**Computed maximum atomic spin moment and maximum gap near the Fermi level for point defects in crystals that contain silicon**

For each of 13 point defects in crystals that contain silicon, the table shows the maximum atomic spin moment and maximum gap near the Fermi level. These are calculated values (HSE06@PBE, GPAW 26.7.0). The geometries used here had been relaxed with LDA first.

| crystal | crystal structure | defect | max. spin moment of an atom (μB) | max. gap near the Fermi level (eV) |
|---|---|---|---|---|
| SiO2 | P4_12_12 | F interstitial, cell of 25 atoms | 0.18 | 6.23 |
| Si2N2O | Cmc2_1 | Cl-doped, cell of 30 atoms | 0.17 | 4.50 |
| Si2CO6 | C2 | 16.7% N | 0.29 | 4.45 |
| Li2Si2O5 | Ccc2 | N-doped, cell of 36 atoms | 0.26 | 3.84 |
| MgSiN2 | Pna2_1 | C-doped, cell of 32 atoms | 0.19 | 3.39 |
| MgSiO3 | C2/m | N-doped, cell of 30 atoms | 0.27 | 3.25 |
| Si3N4 | P31c | C-doped, cell of 28 atoms | 0.23 | 3.20 |
| Si3SnO8 | Cmmm | 12.5% N | 0.27 | 3.02 |
| Si2GeN4 | P2_1/m | C-doped, cell of 28 atoms | 0.22 | 2.89 |
| TaAlSi2O8 | I-4m2 | Si vacancy (site 2 of 2), cell of 23 atoms | 0.65 | 2.83 |
| Si5GeN8 | Pm | C-doped, cell of 42 atoms | 0.22 | 2.66 |
| Mg2SiSnN4 | I-4 | N interstitial, cell of 33 atoms | 0.20 | 2.17 |
| SiGeN2O | Cm | N vacancy (next to 2 Ge and 1 Si), cell of 29 atoms | 0.12 | 1.93 |

The maximum atomic spin moment and the maximum gap near the Fermi level show no clear relation in this table.